**Values of density, band gap and volume per atom for crystals that contain lead**

For 15 crystals that contain lead, the density, band gap and volume per atom were computed with r2SCAN using VASP, and the results are given in the table.

| crystal | structure | density (g/cm³) | band gap (eV) | volume per atom (Å³) |
|---|---|---|---|---|
| TlPbBr3 | cubic perovskite | 5.339 | 1.9 | 40.51 |
| PbS | zinc blende | 5.520 | 1.0 | 35.99 |
| Pb2SeS | P-4m2 | 5.746 | 0.6 | 37.96 |
| BaAlPb | P-6m2 | 6.084 | 0.0 | 33.80 |
| GeSn2Pb | P3m1 | 6.390 | 0.0 | 33.60 |
| Si8Pb5C | R3m | 6.566 | 0.0 | 22.99 |
| ZnPb3S4 | Pm-3m | 6.934 | 0.0 | 24.40 |
| Ba4SnPbO8 | Cmmm | 6.949 | 2.3 | 17.12 |
| CaPb2O5 | C2/c | 7.163 | 0.8 | 15.49 |
| CdPb2Te2S | P-3m1 | 7.625 | 0.6 | 29.55 |
| Cu2PbO2 | I4_1/amd | 8.103 | 0.9 | 15.01 |
| Ba4Hf5PbO15 | P4/mmm | 8.748 | 4.0 | 14.34 |
| NbPb2BiO6 | P4/mmm | 8.866 | 0.0 | 15.21 |
| CdPb3 | Cu3Au type | 10.416 | 0.0 | 29.26 |
| ThPtPb | P-62m | 14.258 | 0.0 | 24.63 |

- The highest density belongs to ThPtPb (14.258 g/cm³), the lowest to TlPbBr3 (5.339 g/cm³).
- Crystals with a larger volume per atom generally have a lower density.
- Against this tendency, the density of CdPb3 is higher than that of CaPb2O5, 10.416 g/cm³ as opposed to 7.163 g/cm³, even though CdPb3 has the larger volume per atom of the two (29.26 Å³ as opposed to 15.49 Å³).
- Between the two, CdPb3 has more room per atom yet the higher density. Heavier atoms are the reason: on average 183.5 u for CdPb3 and 66.8 u for CaPb2O5.

Such calculations leave open whether all the crystals listed can be made, and some exist only as theoretical structures.